The table below lists the band gaps I have calculated so far for 14 crystals that contain oxygen, using r2SCAN in the unnamed plane-wave code. The column of mean atomic mass is derived from the formula of each crystal rather than calculated.

```
crystal             band gap (eV)  mean atomic mass (u)
PbO2 (P4_2/nmc)              0.00                 79.73
Zn3SO2 (I-4m2)               0.98                 43.37
Rh2O3 (Pbcn)                 0.99                 50.76
V2O5 (C2/m)                  1.72                 25.98
SnO2 (Cmm2)                  1.77                 50.24
Ta2O5 (I4/mmm)               2.15                 63.13
SnO2 (Cm)                    2.25                 50.24
TaO2F (P4_2/mmc)             2.57                 57.99
K2O (antifluorite)           2.83                 31.40
CaO (P4/nmm)                 4.07                 28.04
NaIO3 (Pnma)                 4.19                 39.58
Al3GaO6 (R3)                 5.79                 24.67
SiO2 (R-3m)                  6.57                 20.03
Al2O3 (corundum)             7.14                 20.39
```

- The band gap ranges from 0.00 eV for PbO2 to 7.14 eV for Al2O3.
- On the whole, a lower mean atomic mass is mostly found in the crystals whose band gap is larger.
- I note an exception in Ta2O5 compared with Zn3SO2: its band gap is larger (2.15 eV versus 0.98 eV), while its mean atomic mass is higher (63.13 u versus 43.37 u).